Calculated mean nearest-neighbour distance, minimum direct gap and formation energy for crystals of two elements

Below are 12 crystals of two elements. Their mean nearest-neighbour distance, minimum direct gap and formation energy come from r2SCAN calculations carried out in the unnamed code.

| crystal | structure | mean nearest-neighbour distance (Å) | minimum direct gap (eV) | formation energy (eV/atom) |
|---|---|---|---|---|
| Cu2O | Pn-3m | 1.8385 | 0.794 | −0.49 |
| Cu2O | Cmcm | 1.8563 | 1.209 | −0.39 |
| AgP2 | P2_1/c | 2.2976 | 0.887 | −0.05 |
| AlP | P4_2/mnm | 2.3549 | 2.208 | −0.68 |
| GaP | wurtzite | 2.3580 | 1.740 | −0.52 |
| GaP | zinc blende | 2.3605 | 2.361 | −0.53 |
| YN | rock salt | 2.4480 | 0.983 | −1.98 |
| MgS | wurtzite | 2.4501 | 4.148 | −1.67 |
| MgS | zinc blende | 2.4517 | 4.141 | −1.66 |
| LaN | P6_3/mmc | 2.4813 | 0.631 | −1.48 |
| MgS | rock salt | 2.6016 | 4.641 | −1.70 |
| MgS | NiAs type | 2.6061 | 4.437 | −1.66 |

Comparing any two crystals, the one with the larger mean nearest-neighbour distance usually has the lower formation energy. MgS (NiAs type) and YN go against this tendency: MgS (NiAs type) has the larger mean nearest-neighbour distance (2.6061 Å against 2.4480 Å), yet its formation energy, −1.66 eV/atom, is higher than that of YN, −1.98 eV/atom.